CP2K was used with PBE to calculate the net spin moments per atom of the 10 crystals that contain rhodium tabulated below. The calculations use structures previously relaxed with a different method, PBEsol. Please note that the mean atomic mass is fixed by the formula alone and is not one of the calculated quantities.

```
crystal,structure,mean atomic mass (u),net moment per atom (μB)
RhWMo2O8,Cmm2,50.6,0.000
FeCuRh4S8,F-43m,56.3,0.000
Fe4Co3Rh,P4/mmm,62.9,2.209
MnFeRh2,Heusler,79.2,2.215
FeRh,CsCl type,79.4,2.120
CoRh,P4/nmm,80.9,0.930
CoRh,P4/mmm,80.9,0.000
CoRh,WC type,80.9,1.192
CoRhRu,P3m1,87.6,0.521
Co2PtRh,P2/m,104.0,1.191
```

There is no discernible trend connecting mean atomic mass with net spin moment per atom in this set.